Films that contain gallium: computed mean nearest-neighbour distance, band gap, ionisation energy and electron affinity

Using the unnamed code at the r2SCAN level, we obtain the mean nearest-neighbour distance, band gap, ionisation energy and electron affinity of 8 films that contain gallium, listed in the table.

```
crystal,crystal structure,film,mean nearest-neighbour distance (Å),band gap (eV),ionisation energy (eV),electron affinity (eV)
SrAlGaS4(101),P4/nbm,9.2 Å,2.313,3.009,6.256,3.2
Ga4BSb2As3(11-20),R3m,4.0 Å,2.339,1.537,5.302,3.8
GaIn4P5(11-20),R3m,8.2 Å,2.472,1.653,5.492,3.8
GaAs(10-10),wurtzite,14.0 Å,2.423,1.257,5.099,3.8
Ga2InAs3(100),I-4m2,8.3 Å,2.474,1.230,5.097,3.9
Ga2In3As5(11-20),R3m,8.4 Å,2.513,1.311,5.182,3.9
AgGaS2(110),I-42d,10.0 Å,2.307,2.108,6.208,4.1
AlGaO3(11-20),R-3,7.4 Å,1.837,3.037,7.307,4.3
```

Sorting by band gap, we find that the mean nearest-neighbour distance mostly falls as the band gap rises. A comparison of SrAlGaS4(101) and AgGaS2(110) runs against this tendency. SrAlGaS4(101) has the larger band gap of the two (3.009 eV against 2.108 eV), while its mean nearest-neighbour distance (2.313 Å) is larger than that of AgGaS2(110) (2.307 Å). SrAlGaS4(101) and AlGaO3(11-20) have nearly the same band gap (3.009 eV and 3.037 eV), but clearly different values of the mean nearest-neighbour distance (2.313 Å and 1.837 Å).